## Calculated values of longitudinal speed of sound, mean nearest-neighbour distance, shear modulus and transverse speed of sound for crystals of space group P3m1

This table collects calculated values of longitudinal speed of sound, mean nearest-neighbour distance, shear modulus and transverse speed of sound for 9 crystals of space group P3m1. The calculations used PET-MAD-S 1.6 as implemented in UPET.

```json
[
  {"crystal": "Si9GePb2C12", "longitudinal speed of sound (km/s)": 8.6, "mean nearest-neighbour distance (Å)": 1.933, "shear modulus (GPa)": 145.9, "transverse speed of sound (km/s)": 5.27},
  {"crystal": "B3SbAsP", "longitudinal speed of sound (km/s)": 7.5, "mean nearest-neighbour distance (Å)": 2.042, "shear modulus (GPa)": 109.3, "transverse speed of sound (km/s)": 4.68},
  {"crystal": "Si4GePb", "longitudinal speed of sound (km/s)": 5.0, "mean nearest-neighbour distance (Å)": 2.408, "shear modulus (GPa)": 37.8, "transverse speed of sound (km/s)": 2.87},
  {"crystal": "Al2CuAu", "longitudinal speed of sound (km/s)": 4.2, "mean nearest-neighbour distance (Å)": 2.596, "shear modulus (GPa)": 34.4, "transverse speed of sound (km/s)": 2.00},
  {"crystal": "MgBeCd2Te4", "longitudinal speed of sound (km/s)": 3.4, "mean nearest-neighbour distance (Å)": 2.678, "shear modulus (GPa)": 14.8, "transverse speed of sound (km/s)": 1.71},
  {"crystal": "Ga3InSb4", "longitudinal speed of sound (km/s)": 3.9, "mean nearest-neighbour distance (Å)": 2.679, "shear modulus (GPa)": 27.0, "transverse speed of sound (km/s)": 2.21},
  {"crystal": "CuAg2Sn", "longitudinal speed of sound (km/s)": 3.4, "mean nearest-neighbour distance (Å)": 2.747, "shear modulus (GPa)": 17.1, "transverse speed of sound (km/s)": 1.37},
  {"crystal": "CdSnPbSe3", "longitudinal speed of sound (km/s)": 3.4, "mean nearest-neighbour distance (Å)": 2.948, "shear modulus (GPa)": 20.9, "transverse speed of sound (km/s)": 1.73},
  {"crystal": "Sr3CaMg8", "longitudinal speed of sound (km/s)": 4.6, "mean nearest-neighbour distance (Å)": 3.369, "shear modulus (GPa)": 16.8, "transverse speed of sound (km/s)": 2.77}
]
```

- Crystals with a larger mean nearest-neighbour distance tend to have a lower shear modulus.
- The tendency does not hold for CdSnPbSe3 and MgBeCd2Te4. Although the mean nearest-neighbour distance is larger for CdSnPbSe3, at 2.948 Å compared with 2.678 Å, its shear modulus of 20.9 GPa is higher than the 14.8 GPa of MgBeCd2Te4.
- At 145.9 GPa, the shear modulus of Si9GePb2C12 is the highest in the table. At the other end stands MgBeCd2Te4, with 14.8 GPa.